For 8 crystals of three elements I computed the degree of spin polarisation near the Fermi level, density of states near the Fermi level and maximum atomic spin moment with PBEsol in GPAW. The table gives the results.

| crystal | structure | degree of spin polarisation (%) | DOS within 0.2 eV of the Fermi level (states/eV per atom) | max. spin moment of an atom (μB) |
|---|---|---|---|---|
| Cu2NCl | P3m1 | 24 | 0.93 | 0.191 |
| CoAgRu | I4mm | 5 | 1.13 | 0.192 |
| NbCo2Pt | P4/mmm | 33 | 0.54 | 0.465 |
| Ni2NF | R3m | 34 | 0.81 | 0.476 |
| Ni2PdPt | Pmmm | 60 | 1.50 | 0.774 |
| Zr2VC | P6_3/mmc | 43 | 0.99 | 1.021 |
| Co3Ni2Pt3 | Pmm2 | 62 | 1.18 | 1.806 |
| TaCrO4 | Cmmm | 96 | 0.13 | 2.627 |

TaCrO4 has the highest degree of spin polarisation near the Fermi level in the table (96 %), and CoAgRu has the lowest degree of spin polarisation near the Fermi level (5 %). In general, where the degree of spin polarisation near the Fermi level is higher, the maximum atomic spin moment tends to be larger too. Compared with CoAgRu, Cu2NCl has a higher degree of spin polarisation near the Fermi level (24 % against 5 %) and still a maximum atomic spin moment that is smaller (0.191 μB against 0.192 μB).